Crystals of space group I4/mmm that contain oxygen: shear moduli

Below are shear moduli for 19 crystals of space group I4/mmm that contain oxygen. They come from calculations with MACE-MPA-0, carried out in MACE. The mean atomic mass is not a calculated result. It follows directly from the formula.

| crystal | shear modulus (GPa) | mean atomic mass (u) |
|---|---|---|
| Gd2Bi4IClO8 | 29.83 | 90.05 |
| Cs2Rb2Br2O | 5.91 | 87.51 |
| Sr4Sb2O | 26.60 | 87.14 |
| Ba4ZrHfPb2O12 | 67.95 | 71.27 |
| K5NaAu2O2 | 11.99 | 64.44 |
| Ba4ZrHf2TiO12 | 93.68 | 61.87 |
| BaSrTaInO6 | 73.73 | 61.67 |
| Sr2WO4 | 53.20 | 60.44 |
| HfTiTa2O8 | 74.00 | 59.69 |
| ZnCd4O5 | 44.49 | 59.50 |
| Nb5SbO6 | 57.34 | 56.86 |
| Ba4TiRuSn2O12 | 83.03 | 56.38 |
| Ba4ZrTiSn2O12 | 83.43 | 55.89 |
| Ba2TiO4 | 55.27 | 55.22 |
| Ba4TaNbAl2O12 | 94.15 | 53.46 |
| Sr4Ti2TaNbO12 | 89.81 | 45.60 |
| Zr2N2O | 19.42 | 45.29 |
| Na12I2BrClO4 | 23.57 | 35.45 |
| Ti2N2O | 38.40 | 27.95 |

Of all entries, Ba4TaNbAl2O12 shows the highest shear modulus (94.15 GPa) and Cs2Rb2Br2O the lowest (5.91 GPa). Across these crystals, the shear modulus does not follow the mean atomic mass in any obvious way.

The mean atomic mass hardly separates Sr4Ti2TaNbO12 (45.60 u) from Zr2N2O (45.29 u), while the shear modulus does: 89.81 GPa compared with 19.42 GPa. The mean shear modulus is 78.75 GPa for the 7 crystals that contain barium and 39.55 GPa for the rest.